This table collects calculated density and mean nearest-neighbour distance for 17 crystals that contain indium, obtained with MACE-MPA-0 in MACE. The mean atomic mass is not a result of the calculations but follows from the formula.

| crystal | density (g/cm³) | mean atomic mass (u) | mean nearest-neighbour distance (Å) |
|---|---|---|---|
| In2CdGeO6 (P-6m2) | 6.137 | 51.07 | 2.0149 |
| AlIn5As2P4 (Cm) | 4.577 | 72.90 | 2.5141 |
| In3BiAsP (Imm2) | 5.760 | 109.89 | 2.6968 |
| InHg (R-3m) | 9.661 | 157.70 | 3.1246 |
| InF3 (R-3c) | 4.381 | 42.95 | 2.1080 |
| GaInCu2S4 (I-4) | 4.447 | 54.98 | 2.3458 |
| Ga5InAs4P2 (R3) | 4.810 | 68.76 | 2.4442 |
| LiIn2Rh (Heusler) | 8.080 | 84.87 | 2.8297 |
| AlGaIn2O4 (P-3m1) | 6.246 | 48.79 | 2.0799 |
| Al2InCuO4 (P-6m2) | 5.379 | 37.04 | 1.9644 |
| GaIn3As2N2 (Cmm2) | 6.027 | 74.01 | 2.2147 |
| Zr4Hf3In (Pmm2) | 9.248 | 126.90 | 3.1254 |
| In2CS (R3m) | 5.338 | 68.43 | 2.2792 |
| Li2GaInO4 (P2/m) | 5.324 | 32.80 | 2.1101 |
| InCoAu (P6_3/mmc) | 12.508 | 123.57 | 2.6666 |
| MgIn3 (Cu3Au type) | 6.091 | 92.19 | 3.2880 |
| YGa9In2N12 (P1) | 6.032 | 46.42 | 1.9775 |

The mean atomic mass and the mean nearest-neighbour distance tend to rise together across the table. An exception appears when In2CdGeO6 is compared with Li2GaInO4. With a mean atomic mass of 51.07 u against 32.80 u, In2CdGeO6 has the higher mean atomic mass, while its mean nearest-neighbour distance (2.0149 Å) is smaller than that of Li2GaInO4 (2.1101 Å). Another exception concerns InHg and MgIn3. The mean atomic mass of InHg is higher (157.70 u against 92.19 u), but its mean nearest-neighbour distance is smaller (3.1246 Å against 3.2880 Å for MgIn3). The values of mean nearest-neighbour distance span from 3.2880 Å for MgIn3 down to 1.9644 Å for Al2InCuO4.